# Computed band gaps of crystals that contain tellurium

Here we list band gaps for 12 crystals that contain tellurium. The calculations used PBEsol+D3(BJ) and were run in VASP 6.6.1. The structures used here come from an earlier relaxation with PBE. The mean atomic mass is not a calculated result. It follows from the formula.

| crystal | mean atomic mass (u) | band gap (eV) |
|---|---|---|
| Mg6Te2SeS3 (P31m) | 48 | 1.83 |
| Na4PbTeC (R3m) | 63 | 0.88 |
| Zn7Te2Se2S3 (Imm2) | 69 | 0.76 |
| Ca2TeSe (R-3m) | 72 | 1.48 |
| K4PbTeC (R3m) | 72 | 1.08 |
| Zn3TeSeS (Cm) | 72 | 0.90 |
| Cd7Te2Se2S3 (Imm2) | 93 | 0.22 |
| ZnCdTe2 (R3m) | 108 | 0.52 |
| CdTe (wurtzite) | 120 | 0.50 |
| Cs4PbTeC (R3m) | 125 | 1.03 |
| MgHg2Te2Se (I-4m2) | 127 | 0.00 |
| Hg5Te3Se2 (R3m) | 154 | 0.00 |

The table shows a trend. Where the mean atomic mass is higher, the band gap is mostly smaller. One exception is Ca2TeSe. It has a higher mean atomic mass than Na4PbTeC (72 u against 63 u), but its band gap is larger (1.48 eV against 0.88 eV).

Likewise, Cs4PbTeC has a higher mean atomic mass than Zn7Te2Se2S3, 125 u against 69 u, but a larger band gap, 1.03 eV against 0.76 eV. Cs4PbTeC and MgHg2Te2Se are close in mean atomic mass, with 125 u and 127 u. Still, their values of band gap are far apart, 1.03 eV and 0.00 eV.

Whether a crystal can be made is not shown by these calculations. Some entries are known only in theory.